For each of 10 crystals that contain yttrium, the formation energy and band gap given in the table were obtained from PBE+D3(BJ) calculations carried out with VASP.

| crystal | formation energy (eV/atom) | band gap (eV) |
|---|---|---|
| La3YI4O4 (I4mm) | −2.99 | 3.270 |
| KYTaInO6 (P4mm) | −2.56 | 2.150 |
| YScCl6 (R3) | −2.33 | 3.921 |
| YBiO3 (Pmm2) | −2.32 | 1.345 |
| YAgI2F2 (R3m) | −2.10 | 0.949 |
| YInCl2 (R3m) | −1.19 | 0.000 |
| YTaSe2S4 (Pm) | −1.04 | 0.000 |
| LaYTe6 (Amm2) | −1.03 | 0.000 |
| Y2AlPd3I2 (I-4m2) | −0.92 | 0.000 |
| YTaTe2Se2 (P-6m2) | −0.72 | 0.000 |

The data suggest an inverse tendency: where the formation energy is higher, the band gap is usually smaller. One departure from the trend concerns YScCl6 and La3YI4O4. With −2.33 eV/atom against −2.99 eV/atom, YScCl6 has the higher formation energy, but its band gap (3.921 eV) is larger than that of La3YI4O4 (3.270 eV).